# Computed volume per atom, isotopically pure lattice thermal conductivity at 300 K and density for a set of crystals that contain indium

The table lists the volume per atom, isotopically pure lattice thermal conductivity at 300 K and density of 12 crystals that contain indium, all calculated with PET-OMat-S+D3(BJ) in UPET.

| crystal | structure | volume per atom (Å³) | lattice thermal conductivity at 300 K, single isotopes (W/(m K)) | density (g/cm³) |
|---|---|---|---|---|
| GaInN2 | Pmc2_1 | 13.50 | 70.08 | 6.54 |
| CuInS2 | I-42d | 20.90 | 8.51 | 4.82 |
| GaInP2 | P3m1 | 22.85 | 40.52 | 4.48 |
| InAlN2 | R3m | 12.96 | 87.41 | 5.44 |
| YInN2 | P-4m2 | 16.89 | 41.25 | 5.70 |
| Al5InAs6 | C222 | 23.61 | 22.79 | 4.10 |
| Ga3InAs4 | P-43m | 24.34 | 17.89 | 5.32 |
| YScIn2N4 | R3m | 12.74 | 7.24 | 6.83 |
| In5AsP4 | Imm2 | 26.14 | 32.19 | 4.91 |
| AlGaIn2As4 | P-4m2 | 25.57 | 15.69 | 5.08 |
| In7Sb3As4 | R3m | 31.30 | 5.33 | 5.57 |
| ScGaIn2N4 | R3m | 11.55 | 4.07 | 7.20 |

Sorting by isotopically pure lattice thermal conductivity at 300 K leaves the density without a recognisable pattern.

Calculations of this kind do not show whether all of these crystals can be made. Some of them exist only on paper.